Calculations with PBEsol in Quantum ESPRESSO 7.5 supply the minimum optical phonon frequency, Grüneisen parameter and mean nearest-neighbour distance of 8 crystals of three elements, and the table collects the results.

| crystal | structure | min. optical phonon at Γ (cm⁻¹) | Grüneisen parameter at 300 K | mean nearest-neighbour distance (Å) |
|---|---|---|---|---|
| AlPSe4 | I-4 | 56 | 0.583 | 2.26 |
| RbYO2 | R-3m | 76 | 1.504 | 2.45 |
| TiTaMo2 | Heusler | 189 | 1.721 | 2.74 |
| ZrTiN2 | P4/mmm | 226 | 1.880 | 2.20 |
| YAsO4 | I4_1/amd | 80 | 0.660 | 1.81 |
| In2AsP | I-42d | 54 | 0.542 | 2.57 |
| HfSiSe | P4/nmm | 96 | 1.547 | 2.67 |
| NaNO3 | R-3c | 62 | 1.447 | 1.49 |

On the whole, the minimum optical phonon frequency and the Grüneisen parameter rise together: where the minimum optical phonon frequency is higher, the Grüneisen parameter is mostly larger too, with some exceptions. A counterexample is provided by YAsO4, whose minimum optical phonon frequency of 80 cm⁻¹ is higher than the 76 cm⁻¹ of RbYO2, while its Grüneisen parameter (0.660) is nevertheless smaller than the 1.504 of RbYO2.